Density of states near the Fermi level and work function calculated for films with (10-10) faces

For 10 films with (10-10) faces we have calculated the density of states near the Fermi level and work function with optB88-vdW, using CP2K, and the results are collected in the following table. The structures used here are not relaxed with the present method but had been relaxed earlier with PBEsol.

| crystal | crystal structure | film | DOS within 0.2 eV of the Fermi level (states/eV per atom) | work function (eV) |
|---|---|---|---|---|
| HfRe2(10-10) | P6_3/mmc | 9.0 Å | 0.97 | 4.3 |
| TiSe(10-10) | NiAs type | 11.6 Å | 0.95 | 4.1 |
| Zr2NbN3(10-10) | P-3m1 | 5.5 Å | 0.68 | 4.0 |
| In(10-10) | P6_3/mmc | 8.6 Å | 0.49 | 4.1 |
| ZrHf2C3(10-10) | P-3m1 | 11.3 Å | 0.48 | 4.1 |
| ZrTaN2(10-10) | P-3m1 | 10.4 Å | 0.47 | 4.3 |
| Zr2HfN3(10-10) | P-3m1 | 11.1 Å | 0.37 | 4.0 |
| ZrTa2C3(10-10) | P-3m1 | 8.3 Å | 0.35 | 4.8 |
| Zr3CN2(10-10) | P-3m1 | 8.5 Å | 0.31 | 3.9 |
| LiC6(10-10) | P6/mmm | 3.7 Å | 0.18 | 6.6 |

The work function spans a range from 3.9 eV for Zr3CN2(10-10) up to 6.6 eV for LiC6(10-10). Between the density of states near the Fermi level and the work function no clear relation can be seen in this table. Among the 4 crystals that contain carbon, the mean work function is 4.8 eV. The remaining crystals have a mean of 4.1 eV.